Calculated bulk modulus, maximum zone-centre phonon frequency without LO shift and minimum optical phonon frequency for crystals that contain gallium

Using UPET with PET-MAD-S 1.6, we computed the bulk modulus, maximum zone-centre phonon frequency without LO shift and minimum optical phonon frequency of 9 crystals that contain gallium. The table gives the values.

| crystal | bulk modulus (GPa) | max. phonon at Γ, no LO shift (cm⁻¹) | min. optical phonon at Γ (cm⁻¹) |
|---|---|---|---|
| AlGaIn2Sb4 (Pmm2) | 45.07 | 300.70 | 45 |
| AlGaSbP (R3m) | 62.47 | 380.18 | 60 |
| Ga2InAsP2 (P3m1) | 68.03 | 356.22 | 50 |
| AlGa5As2P4 (P3m1) | 72.71 | 466.89 | 41 |
| GaIn5As3N3 (Cm) | 86.94 | 510.22 | 54 |
| AlGa3P2N2 (Cm) | 112.40 | 689.67 | 101 |
| YGaN2 (Cm) | 129.49 | 697.39 | 85 |
| Ti2GaC (R-3m) | 139.02 | 626.89 | 136 |
| AlGaMo6 (Pm-3) | 182.52 | 331.95 | 141 |

At the top of the range for bulk modulus was AlGaMo6 with 182.52 GPa. At the bottom was AlGaIn2Sb4 with 45.07 GPa. In most cases, the crystals with the higher minimum optical phonon frequency also showed the higher bulk modulus. Comparing AlGaSbP with AlGa5As2P4 gave an exception. AlGaSbP had a higher minimum optical phonon frequency, 60 cm⁻¹ against 41 cm⁻¹, and still a bulk modulus that was lower, 62.47 GPa against 72.71 GPa. Taking only the 3 crystals that contain indium gave a mean bulk modulus of 66.68 GPa. The other crystals averaged 116.44 GPa.